# Calculated mean nearest-neighbour distance and density of crystals that contain zirconium

For 11 crystals that contain zirconium, we collect here the mean nearest-neighbour distance and density as obtained from LDA calculations carried out in Quantum ESPRESSO. The mean atomic mass is not a result of the calculations but follows directly from the chemical formula.

| crystal | mean atomic mass (u) | mean nearest-neighbour distance (Å) | density (g/cm³) |
|---|---|---|---|
| Zr6MnTe2 (P-62m) | 95 | 2.77 | 7.87 |
| Zr3O (R32) | 72 | 2.23 | 7.07 |
| CaZrAl2Pb2 (I4mm) | 100 | 2.94 | 7.48 |
| ZrAlB4 (Pmmm) | 27 | 1.97 | 4.91 |
| ZrRe2O8 (P-3m1) | 54 | 1.78 | 5.63 |
| ZrTi (P4/mmm) | 70 | 2.97 | 6.14 |
| Zr3CN (R-3) | 60 | 2.25 | 6.96 |
| ZrH (P4_2/mmc) | 46 | 2.01 | 6.16 |
| Zr3C2 (R3m) | 60 | 2.25 | 6.57 |
| Zr6NiTe2 (P-62m) | 96 | 2.77 | 7.88 |
| ZrTi3O8 (Pm) | 30 | 1.84 | 2.94 |

- The mean nearest-neighbour distance ranges from 1.78 Å for ZrRe2O8 to 2.97 Å for ZrTi.
- On the whole, the mean nearest-neighbour distance is larger where the mean atomic mass is higher, although the trend is not strict.
- Among the departures from this tendency is Zr6NiTe2. Its mean atomic mass of 96 u exceeds the 70 u of ZrTi, whereas its mean nearest-neighbour distance (2.77 Å) is smaller than the 2.97 Å found for ZrTi.